# Table of effective electron mass and minimum direct gap for crystals that contain tellurium

For 6 crystals that contain tellurium, the effective electron mass and minimum direct gap below were calculated with vdW-DF-C09 using SIESTA. Geometries come from a prior relaxation with PBEsol.

| crystal | electron mass (mₑ) | minimum direct gap (eV) |
|---|---|---|
| KLuTe2 (I4/mcm) | 0.993 | 1.51 |
| RbLuTe2 (I4/mcm) | 0.883 | 1.66 |
| LuTlTe2 (I4/mcm) | 0.256 | 0.91 |
| Zn5Te4S (R3m) | 0.125 | 0.68 |
| Pb5Te2Se2S (R3m) | 0.124 | 0.51 |
| Zn2CdHgTe4 (R3m) | 0.041 | 0.39 |

As a rule, the minimum direct gap is larger where the effective electron mass is larger. Against this, KLuTe2 has a larger effective electron mass than RbLuTe2 (0.993 mₑ against 0.883 mₑ) but a smaller minimum direct gap (1.51 eV against 1.66 eV). Crystals that contain lutetium (3 in the table) average 1.36 eV in minimum direct gap, the remaining ones 0.53 eV. Of these crystals, RbLuTe2 has the largest minimum direct gap, at 1.66 eV, and Zn2CdHgTe4 the smallest minimum direct gap, at 0.39 eV.